# Density and band gap computed for a set of crystals of space group P-43m

Using PBEsol in GPAW, we computed the density and band gap of 15 crystals of space group P-43m. The table summarizes these results. Unlike the other columns, the mean atomic mass comes from the formula.

| crystal | mean atomic mass (u) | density (g/cm³) | band gap (eV) |
|---|---|---|---|
| ZnHg3Se4 | 123 | 7.495 | 0.00 |
| MnTlF4 | 56 | 4.389 | 0.00 |
| Zn4SeS3 | 55 | 4.535 | 1.78 |
| Li4Ga4Si3Ge | 39 | 3.774 | 0.00 |
| Si5Sn3 | 62 | 4.122 | 0.43 |
| Mn3ZnTe4 | 93 | 5.172 | 0.00 |
| ZrHf3Pt4Ge4 | 141 | 12.329 | 1.16 |
| Na2Cd3S4 | 57 | 3.847 | 1.34 |
| Cs4BrN | 104 | 2.624 | 0.00 |
| MnInF4 | 41 | 3.771 | 0.56 |
| Zn4Se3O | 64 | 5.545 | 0.25 |
| Zn4S3O | 47 | 4.529 | 1.00 |
| Hg4Te3Se | 158 | 7.931 | 0.00 |
| Zn4Te3O | 83 | 5.980 | 0.00 |
| Na7LiSe4 | 40 | 2.686 | 2.10 |

A higher mean atomic mass usually goes with a higher density in this set. The trend does not hold for Cs4BrN and Zn4SeS3. Cs4BrN has a mean atomic mass of 104 u, which is higher than the 55 u of Zn4SeS3. Its density of 2.624 g/cm³ is still lower than the 4.535 g/cm³ of Zn4SeS3. Of Cs4BrN and Zn4SeS3, Cs4BrN has the heavier atoms, yet it is the less dense of the two. Its atoms take up more room, with a volume per atom of 65.97 Å³ against 19.99 Å³. Density is the mean atomic mass divided by the volume per atom. The larger volume per atom of Cs4BrN therefore accounts for the difference. The density increases monotonically in Zn4S3O 4.529 g/cm³, Zn4Se3O 5.545 g/cm³, Zn4Te3O 5.980 g/cm³, where one element goes down its group. The density reaches its maximum of 12.329 g/cm³ for ZrHf3Pt4Ge4. Its minimum, 2.624 g/cm³, belongs to Cs4BrN.